**Calculated outward shift of the neighbours and defect formation energy of point defects in crystals that contain gallium**

We calculated the outward shift of the neighbours and defect formation energy of 13 point defects in crystals that contain gallium with PBEsol, using the unnamed plane-wave code, and the results are listed below.

```
crystal	crystal structure	defect	mean outward shift of neighbours (Å)	defect formation energy (eV)
ScAl3Ga2N6	Cm	Ga vacancy (site 1 of 2), cell of 35 atoms	0.18	7.6
GaAlP2	I-42d	Al vacancy, cell of 31 atoms	-0.12	4.8
Al5GaAs6	Pmm2	As vacancy (site 2 of 4), cell of 23 atoms	-0.25	3.6
Al3Ga3SbAs5	P3m1	As vacancy (site 2 of 5), cell of 47 atoms	-0.33	3.6
AlGaInP3	C2	In vacancy (site 2 of 2), cell of 35 atoms	0.24	3.2
Ga2HgSe4	I-4	Se-on-Ga antisite (site 2 of 2), cell of 35 atoms	0.22	3.1
Ga3InAs4	P-43m	As vacancy, cell of 31 atoms	-0.27	2.7
AlGaIn3Sb5	R3m	In vacancy (site 1 of 3), cell of 39 atoms	-0.47	1.8
AlGa5P3N3	P3m1	Ga-on-Al antisite, cell of 48 atoms	0.05	1.5
GaBAs2	R3m	As-on-B antisite, cell of 28 atoms	0.36	0.5
LaGa3Pd2	P6/mmm	Pd-on-Ga antisite, cell of 36 atoms	0.00	0.0
K2Mg3Ga3	R3m	Mg-on-Ga antisite (next to 4 Ga and 4 K), cell of 32 atoms	0.03	0.0
AlGa4As4P	Cm	Al-on-Ga antisite (site 2 of 4), cell of 30 atoms	0.00	-0.3
```

Among these crystals, the As-on-B antisite in GaBAs2 has the largest outward shift of the neighbours (0.36 Å) and the In vacancy in AlGaIn3Sb5 the smallest (−0.47 Å). We do not see any clear link between defect formation energy and outward shift of the neighbours for these crystals.